Surface energy, band gap, mean nearest-neighbour distance and ionisation energy for films that contain hafnium

We calculated the surface energy, band gap, mean nearest-neighbour distance and ionisation energy of 9 films that contain hafnium at the r2SCAN level with the unnamed code. The values are listed in the table below.

```
crystal         crystal structure    film  surface energy (J/m²)  band gap (eV)  mean nearest-neighbour distance (Å)  ionisation energy (eV)
HfO2(001)                    Pbca  10.1 Å                    1.9           4.21                                 2.03                     7.5
HfSiO4(010)                  Cmmm  13.0 Å                    1.4           2.17                                 1.84                     7.5
HfSe2(001)                 P2_1/c   6.6 Å                    0.4           1.72                                 2.53                     6.4
HfTe2(001)                  Fd-3m   8.4 Å                    0.4           0.28                                 2.82                     5.2
SrHfO3(100)                  Pnma   5.8 Å                    1.3           3.70                                 2.08                     5.1
Hf2N2O(100)                  C2/m  17.8 Å                    1.8           2.37                                 2.10                     5.0
Ba2HfSe4(100)              I4/mmm   7.7 Å                    0.5           1.15                                 2.78                     4.4
BaHfAs2(11-20)               R-3m   4.0 Å                    0.6           1.30                                 2.76                     4.0
HfNbO4(010)                  Pmmn   7.2 Å                    1.0           0.19                                 2.00                     3.2
```

The band gap ranges from 0.19 eV for HfNbO4(010) to 4.21 eV for HfO2(001). Crystals with a higher surface energy generally also have a larger band gap, although the trend is not without exceptions. A comparison of HfNbO4(010) and HfSe2(001) runs against this tendency. HfNbO4(010) has the higher surface energy of the two (1.0 J/m² against 0.4 J/m²), while its band gap (0.19 eV) is smaller than that of HfSe2(001) (1.72 eV).